Using VASP, the density and Drude plasma energy of 9 crystals that contain cobalt were calculated with PBEsol. The results are set out in the table below.

```
crystal,structure,density (g/cm³),Drude plasma energy (eV)
Co2P,antifluorite,7.471,5.77
CoW,P4/mmm,15.829,6.44
FeCo2Si,Heusler,7.863,6.22
CoCu,Pmmn,9.382,5.94
CoAs,NiAs type,8.406,5.74
CoCu2Pt,Pmmm,12.938,5.64
CoSn2,I4/mcm,9.249,4.53
Co2NiRu,P4/mmm,10.398,6.07
CoNiW2,Pmmm,15.688,5.64
```

There is no obvious connection here between density and Drude plasma energy. Although CoCu and CoSn2 are almost alike in density (9.382 g/cm³ against 9.249 g/cm³), they are clearly apart in Drude plasma energy, with 5.94 eV and 4.53 eV.